**Calculated Poisson's ratio and transverse speed of sound of crystals of space group C2/m**

Calculations with SevenNet-0+D3(BJ) in SevenNet 0.13.0 have now been completed for 12 crystals of space group C2/m, and the table presents the resulting Poisson's ratio and transverse speed of sound.

| crystal | Poisson's ratio | transverse speed of sound (km/s) |
|---|---|---|
| Si6GeSnO16 | 0.2502 | 5.712 |
| ScAlO3 | 0.2982 | 4.456 |
| ScGaO3 | 0.3166 | 3.616 |
| Ca2HfSnO6 | 0.2905 | 3.511 |
| Zn2GeSnO6 | 0.2753 | 3.232 |
| AlInCu2O4 | 0.3586 | 2.812 |
| ScInO3 | 0.3816 | 2.554 |
| HfNbO4 | 0.3938 | 2.459 |
| Na2Nb4O11 | 0.3163 | 2.409 |
| Rb2K3Cl5 | 0.3024 | 1.926 |
| YIn2Cu3O6 | 0.4205 | 1.912 |
| Cd2HgF6 | 0.4142 | 1.464 |

- The values of transverse speed of sound are bounded by those of Si6GeSnO16 and Cd2HgF6, at 5.712 km/s and 1.464 km/s respectively.
- A higher transverse speed of sound is, for the most part, accompanied by a lower Poisson's ratio.
- AlInCu2O4 and Rb2K3Cl5 form an exception: the higher transverse speed of sound belongs to AlInCu2O4 (2.812 km/s, compared with 1.926 km/s), whereas its Poisson's ratio (0.3586) is higher than that of Rb2K3Cl5 (0.3024).
- A distinction can be drawn between the 3 crystals that contain tin, with a mean transverse speed of sound of 4.152 km/s, and the rest, with 2.623 km/s.